## Table of minimum optical phonon frequency and shear modulus for crystals that contain phosphorus

This table reports calculated minimum optical phonon frequency and shear modulus for 16 crystals that contain phosphorus. The calculations were made with PET-OMat-S in UPET.

\begin{tabular}{lrr}
\hline
crystal & min. optical phonon at Γ (cm⁻¹) & shear modulus (GPa) \\
\hline
TaNb2WP4 (Amm2) & 124.96 & 128.40 \\
AlIn7Sb5P3 (P3m1) & 18.24 & 19.33 \\
CrFeBP (Pmn2\_1) & 156.47 & 79.04 \\
In4Sb3P (Amm2) & 15.93 & 18.92 \\
Ga8As3P5 (Pm) & 51.86 & 43.71 \\
CaLiP (P-62m) & 147.20 & 38.37 \\
Ca6AsPN2 (P4/mmm) & 78.79 & 53.28 \\
Mg3Cu3P4 (P-43m) & 71.71 & 23.59 \\
Sc2AlP3 (Immm) & 84.47 & 58.22 \\
Ta2CrMoP4 (P3m1) & 104.97 & 119.11 \\
In7As2P5 (Imm2) & 39.38 & 29.34 \\
AlInSbP (Pmm2) & 65.17 & 27.36 \\
CaLi3MnP3 (R-3) & 118.04 & 26.83 \\
Al4Sb2AsP (P1) & 52.78 & 34.19 \\
Mn3Ni3AsP2 (P-62m) & 108.01 & 56.90 \\
CaMnCoP2 (I-4m2) & 181.84 & 70.79 \\
\hline
\end{tabular}

Of the crystals in the table, CaMnCoP2 has the highest minimum optical phonon frequency (181.84 cm⁻¹) and In4Sb3P the lowest (15.93 cm⁻¹). Crystals with a higher shear modulus mostly have a higher minimum optical phonon frequency as well. Ga8As3P5 does not fit this tendency: its shear modulus is higher than that of CaLi3MnP3 (43.71 GPa against 26.83 GPa), yet its minimum optical phonon frequency is lower (51.86 cm⁻¹ against 118.04 cm⁻¹). The 4 crystals that contain indium have a mean minimum optical phonon frequency of 34.68 cm⁻¹, and the others one of 106.76 cm⁻¹.